**A look at crystals of space group P4/mmm that contain oxygen through their band gap and minimum optical phonon frequency**

None of the numbers in this table were measured. They are the band gap and minimum optical phonon frequency of 8 crystals of space group P4/mmm that contain oxygen, computed with PBE in VASP.

| crystal | band gap (eV) | min. optical phonon at Γ (cm⁻¹) |
|---|---|---|
| Sr2ZrHfO6 | 3.4 | -155 |
| ZrHfPb2O6 | 2.4 | -114 |
| KScNb2O6 | 0.0 | -160 |
| CaZrAl2O6 | 1.7 | -241 |
| Ba3MgP2O | 0.6 | -122 |
| AgAuO | 0.0 | -30 |
| Ba3CdP2O | 0.6 | -119 |
| YPbPO | 0.0 | -226 |

Of the crystals in the table, 3 contain zirconium. Their mean band gap is 2.5 eV, against 0.2 eV for the others. In this table, the band gap and the minimum optical phonon frequency show no clear relation to each other. It is well known that PBE tends to give band gaps below the measured values. In the table of phonon frequencies, a negative number marks an imaginary frequency. Such a value means that the structure is not stable in the form shown.